### Table of minimum direct gaps for crystals of two elements

I ran HSEsol calculations in VASP 6.6.1 for 14 crystals of two elements and collected their minimum direct gaps in the table below. The geometries come from an earlier relaxation with PBEsol. The mean atomic mass in the table is not a calculated result. It follows directly from the chemical formula.

| crystal | structure | mean atomic mass (u) | minimum direct gap (eV) |
|---|---|---|---|
| ScN | WC type | 29.48 | 0.844 |
| GaAs | wurtzite | 72.32 | 1.188 |
| OsSb2 | Pnnm | 144.58 | 1.419 |
| CdSe2 | Pa-3 | 90.12 | 1.627 |
| SnC | P3m1 | 65.36 | 1.712 |
| PtS | P4_2/mmc | 113.57 | 1.747 |
| CdS | zinc blende | 72.23 | 2.041 |
| Sb2O3 | Pccn | 58.30 | 2.858 |
| Na2S | antifluorite | 26.01 | 3.435 |
| TiO2 | Fd-3m | 26.62 | 4.824 |
| BeSe | zinc blende | 43.99 | 5.367 |
| Sc2O3 | R-3c | 27.58 | 6.152 |
| SiO2 | Fd-3m | 20.03 | 7.216 |
| Al2O3 | R-3c | 20.39 | 7.921 |

Minimum direct gap and mean atomic mass broadly move in opposite directions. Most crystals with a larger minimum direct gap have a lower mean atomic mass. I find that PtS and ScN break the tendency. PtS has the larger minimum direct gap (1.747 eV to 0.844 eV), while its mean atomic mass, 113.57 u, is higher than that of ScN, 29.48 u. Of all entries, Al2O3 shows the largest minimum direct gap (7.921 eV), while ScN shows the smallest minimum direct gap (0.844 eV).